Table of net spin moments per atom: crystals of four elements

Calculations with r2SCAN in the unnamed code give the net spin moments per atom of the 8 crystals of four elements collected in the table. The geometries were not relaxed with the method used here but beforehand with PBEsol. The mean atomic mass is not a result of the calculations. It follows directly from the chemical formula.

| crystal | mean atomic mass (u) | net moment per atom (μB) |
|---|---|---|
| Cd2Co3Ni3N2 (P4mm) | 61 | 0.4 |
| Fe3NiPdPt (Amm2) | 88 | 1.7 |
| InFe3Co2Ir2 (Pmmm) | 98 | 1.8 |
| Sr2CoTeO6 (I4/m) | 46 | 0.3 |
| MnCoSeS (R3m) | 56 | 0.3 |
| La2AlFeO6 (Fm-3m) | 46 | 0.5 |
| HfTi2VO8 (P-1) | 38 | 0.1 |
| PrScZnAg (P4mm) | 90 | 0.6 |

The largest net spin moment per atom in the table belongs to InFe3Co2Ir2, at 1.8 μB, and the smallest to HfTi2VO8, at 0.1 μB. On the whole, the mean atomic mass is higher where the net spin moment per atom is larger, though the tendency is not without exceptions.

The tendency has exceptions. One is La2AlFeO6, which has a larger net spin moment per atom than MnCoSeS (0.5 μB against 0.3 μB) but a mean atomic mass of 46 u, lower than the 56 u of MnCoSeS. Dividing the table into the 3 crystals that contain iron and those that do not gives mean net spin moment per atom values of 1.3 μB and 0.3 μB respectively.